Crystals that contain calcium: Poisson's ratio and formation energy

Here we collect calculated Poisson's ratio and formation energy for 9 crystals that contain calcium. The calculations used SevenNet-l3i5 and were run in SevenNet. The mean atomic mass is included for reference. It is fixed by the formula, not computed.

```
crystal            Poisson's ratio  mean atomic mass (u)  formation energy (eV/atom)
SrCaZr2O6 (Pmm2)             0.322                    41                      -3.165
CaHfO2F2 (R3m)               0.298                    48                      -3.603
Sr3Ca5 (I4/mmm)              0.304                    58                       0.017
BaCaHf2O6 (Pm)               0.380                    63                      -3.329
SrCaH4 (Pmn2_1)              0.261                    22                      -0.529
CaSn2Pb (P4/mmm)             0.409                   121                      -0.348
CaCdGeP2 (P6_3mc)            0.347                    57                      -0.426
CaPbF4 (R-3m)                0.318                    54                      -3.187
Ca2AuO3 (C2/m)               0.297                    54                      -1.936
```

The Poisson's ratio is highest for CaSn2Pb (0.409) and lowest for SrCaH4 (0.261). Crystals with a higher mean atomic mass mostly have a higher Poisson's ratio as well, though this is a tendency and not a strict rule. Compare Ca2AuO3 with SrCaZr2O6. Although Ca2AuO3 has the higher mean atomic mass (54 u versus 41 u), its Poisson's ratio of 0.297 is lower than the 0.322 of SrCaZr2O6. Averaged over the 3 crystals that contain strontium, the Poisson's ratio is 0.296. For the remaining crystals the mean is 0.341.